Screening of crystals of space group P4/nmm by band gaps

For this screening we calculated the band gaps of 18 crystals of space group P4/nmm using LDA as implemented in FLEUR, and the results are collected in the table. Before these calculations, all structures had been relaxed with rev-vdW-DF2. Mean atomic masses are included for reference. They come from the formulas, not from the calculations.

| crystal | mean atomic mass (u) | band gap (eV) |
|---|---|---|
| InSb | 118 | 0.00 |
| PbO | 112 | 1.25 |
| FeTe | 92 | 0.00 |
| SnPbO2 | 89 | 0.64 |
| Cd2SeS | 84 | 0.00 |
| Sn2PbO3 | 82 | 0.41 |
| SnS | 75 | 0.22 |
| AlSb | 74 | 0.00 |
| CdSnS2 | 74 | 0.00 |
| BaSnO2 | 72 | 1.66 |
| BaSn2O3 | 70 | 0.00 |
| SnO | 67 | 0.18 |
| CdSnO2 | 66 | 0.98 |
| Zn3Se2S | 64 | 1.47 |
| Co3Se2S | 61 | 0.00 |
| SrO | 52 | 3.05 |
| GeO | 44 | 0.99 |
| CuGeO2 | 42 | 0.00 |

Sorting by mean atomic mass leaves the band gap without a clear pattern. No steady group trend appears in GeO 0.99 eV, SnO 0.18 eV, PbO 1.25 eV. The band gap goes up at some steps and down at others.